For 9 crystals of space group Fmmm, the table lists degree of spin polarisation near the Fermi level and maximum atomic spin moment as calculated at the r2SCAN level in VASP. The crystal structures were relaxed beforehand with PBEsol. Note on the table: the mean atomic mass is taken from the formula and is not a calculated quantity.

| crystal | mean atomic mass (u) | degree of spin polarisation (%) | max. spin moment of an atom (μB) |
|---|---|---|---|
| Co3Rh2 | 77 | 52 | 2.06 |
| CoNiB | 43 | 45 | 1.28 |
| FeNiB | 42 | 43 | 2.29 |
| Co7Pd | 65 | 72 | 1.94 |
| Fe2Co | 57 | 41 | 2.68 |
| Mn2Co | 56 | 43 | 1.81 |
| Fe4Ni | 56 | 64 | 2.71 |
| Fe3Co2 | 57 | 58 | 2.68 |
| CoPtB | 88 | 43 | 1.59 |

Of all entries, Co7Pd shows the highest degree of spin polarisation near the Fermi level (72 %) and Fe2Co the lowest (41 %). Sorting by degree of spin polarisation near the Fermi level does not bring the maximum atomic spin moment into any clear order. Taking only the 3 crystals that contain boron, the mean degree of spin polarisation near the Fermi level is 44 %, compared with 55 % for all other entries.